# Summary of volume per atom and density for crystals that contain bismuth

For 9 crystals that contain bismuth we calculated the volume per atom and density with RPBE, running VASP 6.6.1, and the results are summarised below. The mean atomic mass is not a calculated result but follows from the formula.

```
crystal             volume per atom (Å³)  density (g/cm³)  mean atomic mass (u)
Na3Bi (P6_3/mmc)                   33.33              3.5                    69
BiTe (rock salt)                   35.47              7.9                   168
BiTe (R-3m)                        34.87              8.0                   168
GaBi (rock salt)                   27.85              8.3                   139
InBi (P4/nmm)                      32.32              8.3                   162
BiS (CsCl type)                    23.86              8.4                   121
SrBi3 (Cu3Au type)                 33.96              8.7                   179
Pd2Bi2Te (R-3m)                    26.42              9.5                   152
TlBi2 (P6/mmm)                     33.86             10.2                   207
```

The largest volume per atom belongs to BiTe (rock salt) (35.47 Å³), the smallest volume per atom to BiS (23.86 Å³). Crystals with a higher mean atomic mass tend to have a larger volume per atom as well. The tendency does not hold for Pd2Bi2Te against Na3Bi: the mean atomic mass is higher for Pd2Bi2Te (152 u against 69 u), whereas its volume per atom is smaller (26.42 Å³ against 33.33 Å³).